### The band gaps of some crystals that contain oxygen

We calculated the band gaps of 18 crystals that contain oxygen with RPBE. The calculations were run in GPAW. The results are in the table. The relaxation of the structures was done beforehand, with PBEsol. We did not calculate the mean atomic mass. It comes directly from the formula of each crystal.

<table>
<tr><th>crystal</th><th>structure</th><th>band gap (eV)</th><th>mean atomic mass (u)</th></tr>
<tr><td>SiGeO4</td><td>C2</td><td>4.627</td><td>27</td></tr>
<tr><td>MgMoH2O5</td><td>P-1</td><td>4.019</td><td>22</td></tr>
<tr><td>ZrTiO4</td><td>Pc</td><td>2.986</td><td>34</td></tr>
<tr><td>ZrSO</td><td>P2_13</td><td>2.418</td><td>46</td></tr>
<tr><td>CaAgPO4</td><td>Cmcm</td><td>2.168</td><td>35</td></tr>
<tr><td>NaO</td><td>P-62m</td><td>2.144</td><td>19</td></tr>
<tr><td>GeO2</td><td>Pbcn</td><td>1.954</td><td>35</td></tr>
<tr><td>BaTi2PbO6</td><td>P4mm</td><td>1.878</td><td>54</td></tr>
<tr><td>GeO2</td><td>P4_2/mnm</td><td>1.648</td><td>35</td></tr>
<tr><td>SnO2</td><td>Pbcn</td><td>1.421</td><td>50</td></tr>
<tr><td>FePO3</td><td>R3m</td><td>0.977</td><td>27</td></tr>
<tr><td>AlFe2BiO6</td><td>R3</td><td>0.532</td><td>44</td></tr>
<tr><td>La2AlFeO6</td><td>P4/mmm</td><td>0.000</td><td>46</td></tr>
<tr><td>BaFe2PbO6</td><td>P4/mmm</td><td>0.000</td><td>55</td></tr>
<tr><td>Cu2SO</td><td>P-4m2</td><td>0.000</td><td>44</td></tr>
<tr><td>Zr3O</td><td>P6_322</td><td>0.000</td><td>72</td></tr>
<tr><td>W2MoO9</td><td>P4/mmm</td><td>0.000</td><td>51</td></tr>
<tr><td>ZrWGe4O8</td><td>P2/m</td><td>0.000</td><td>50</td></tr>
</table>

We split the table into two groups. The 4 crystals that contain iron have a mean band gap of 0.377 eV. The others average 1.804 eV. Crystals with a higher mean atomic mass mostly have a smaller band gap. This is a trend, not a strict rule.

The trend does not hold for ZrSO and FePO3. ZrSO has a mean atomic mass of 46 u and FePO3 one of 27 u. Still, the band gap of ZrSO is larger: 2.418 eV against 0.977 eV. One more exception is BaTi2PbO6 compared with Cu2SO. Its mean atomic mass is higher, 54 u against 44 u. Its band gap is larger, 1.878 eV against 0.000 eV.

Band gaps from RPBE are usually smaller than measured ones.